The transverse speed of sound, elastic constant C44, shear modulus and longitudinal speed of sound of 18 crystals that contain silicon in this table come from PET-OMat-S calculations in UPET.

```
crystal        structure  transverse speed of sound (km/s)  C44 (GPa)  shear modulus (GPa)  longitudinal speed of sound (km/s)
SiGe2Pb            P-4m2                              2.06         33                 24.4                               3.740
WMoSiC              P3m1                              3.64        200                139.5                               6.500
VNi2RuSi8         P4/mmm                              3.66         93                 64.7                               6.934
Si7Ge3               R3m                              4.19         51                 56.7                               6.877
Co3IrSi4              R3                              3.33         95                 96.3                               6.358
Zr2WSi2           P4/mbm                              3.74        128                114.9                               6.223
Si14SnC            P-42m                              4.52         70                 56.8                               7.710
NiRuSi             P-62m                              2.78        106                 64.3                               5.968
Si5Sn2               R3m                              3.34         37                 40.7                               5.697
NbMoSi2             R-3m                              2.53         98                 39.7                               5.584
Co3Pt2Si10        I4/mmm                              2.71         50                 49.0                               5.617
CoPdSi      half-Heusler                              2.71         39                 56.7                               5.622
RuSi           CsCl type                              3.73         87                117.8                               6.918
RuMoSi             P-62m                              3.42         96                103.1                               6.562
TaMnSi             P-62m                              3.34        157                118.5                               5.690
Si3Bi4             P-43m                              1.55         21                 16.2                               2.914
ZnAg2SiTe4           I-4                              1.69         22                 15.8                               3.356
BaSiBH              P3m1                              3.48         69                 54.9                               5.387
```

Where the shear modulus is higher, the elastic constant C44 is usually higher too. Compare Si14SnC and NbMoSi2: the shear modulus is higher for Si14SnC (56.8 GPa, against 39.7 GPa), but the elastic constant C44 is lower (70 GPa, against 98 GPa). The highest shear modulus belongs to WMoSiC (139.5 GPa), the lowest to ZnAg2SiTe4 (15.8 GPa).